Calculated minimum direct gaps of crystals that contain potassium

The table collects calculated minimum direct gaps for 14 crystals that contain potassium. The method was PBEsol, and the program PySCF 2.15.1. All structures had first been relaxed with r2SCAN, and the calculations were then done on them. The mean atomic mass needs no calculation of this kind, since it follows from the formula alone.

```
crystal           structure  mean atomic mass (u)  minimum direct gap (eV)
K2SnPbCl6            P4/mmm                    62                     1.09
K2CuSb                 Cmcm                    66                     1.22
KIrS2                 P-3m1                    74                     1.28
KNbS3                   R3m                    46                     1.30
K2SnPbF6             P4/mmm                    52                     1.98
KInS2                  R-3m                    55                     2.01
K2Te           antifluorite                    69                     2.09
K2SnCl6               Fm-3m                    46                     2.32
K2AgI3                P-3m1                    94                     2.33
KNbO3                   R3m                    36                     3.17
KCdF3      cubic perovskite                    42                     4.66
KCl               rock salt                    37                     5.01
KZnF3      cubic perovskite                    32                     5.43
KF                rock salt                    29                     6.18
```

Crystals with a larger minimum direct gap mostly have a lower mean atomic mass. The tendency has exceptions. One is K2AgI3, which has a larger minimum direct gap than KNbS3 (2.33 eV against 1.30 eV) but a mean atomic mass of 94 u, higher than the 46 u of KNbS3.